Calculated net spin moment per atom and degree of spin polarisation near the Fermi level for 6 crystals that contain oxygen (LDA, the unnamed code). The crystal structures used here come from relaxations done with PBEsol. Mean atomic masses were taken from the formulae and are not outputs of the runs.

| crystal | structure | net moment per atom (μB) | degree of spin polarisation (%) | mean atomic mass (u) |
|---|---|---|---|---|
| Sr2RuSnO6 | P4/mmm | 0.016 | 4 | 49 |
| SrHfTi2O6 | R32 | 0.042 | 7 | 46 |
| VRuBi2O6 | P4/mmm | 0.052 | 40 | 67 |
| CdCu2SnO4 | P-3m1 | 0.062 | 23 | 53 |
| Sr2RuPbO6 | P4/mmm | 0.240 | 66 | 58 |
| FeRuBi2O6 | P4/mmm | 0.528 | 39 | 67 |

Range of net spin moment per atom: from 0.016 μB for Sr2RuSnO6 up to 0.528 μB for FeRuBi2O6. Where the degree of spin polarisation near the Fermi level is higher, the net spin moment per atom tends to be larger as well. VRuBi2O6 goes against this: its degree of spin polarisation near the Fermi level is higher than that of CdCu2SnO4 (40 % against 23 %), yet its net spin moment per atom of 0.052 μB is smaller than the 0.062 μB of CdCu2SnO4.